For 15 crystals that contain magnesium, we calculated the band gaps with LDA, using SIESTA, and the results are collected in the table below. The calculations start from structures that had already been relaxed with PBEsol. The mean atomic mass listed here is fixed by the formula and is therefore not an outcome of the calculations.

| crystal | structure | mean atomic mass (u) | band gap (eV) |
|---|---|---|---|
| MgO | rock salt | 20 | 4.652 |
| MgCdF4 | Cmmm | 35 | 3.928 |
| Mg5ZnO6 | Cmmm | 24 | 2.916 |
| Mg4Zn3O7 | Cm | 29 | 2.641 |
| CaMgS2 | R-3m | 32 | 2.507 |
| LiMg6GaO8 | P4/mmm | 22 | 2.504 |
| MgZnO2 | Pmmn | 30 | 2.478 |
| MgCd2Se2S | Cmc2_1 | 73 | 1.361 |
| Ca2MgBi2H4O10 | P-1 | 36 | 1.321 |
| Mg2HgO3 | P-3m1 | 50 | 0.923 |
| MgInB2C2 | Pmm2 | 31 | 0.000 |
| MgCuP | Pnma | 40 | 0.000 |
| Li2MgTl | Heusler | 61 | 0.000 |
| Mg2Zn | C2/m | 38 | 0.000 |
| LiMgSn | half-Heusler | 50 | 0.000 |

Of the entries, 7 crystals contain oxygen, and their mean band gap is 2.491 eV, whereas the remaining crystals average 0.975 eV. As a rule, though not without exceptions, a higher mean atomic mass goes along with a smaller band gap in this set. An exception is MgCd2Se2S: its mean atomic mass is higher than that of MgInB2C2 (73 u against 31 u), yet its band gap is larger (1.361 eV against 0.000 eV). The calculations do not establish that every crystal listed here can be made, and a few of them exist only on paper.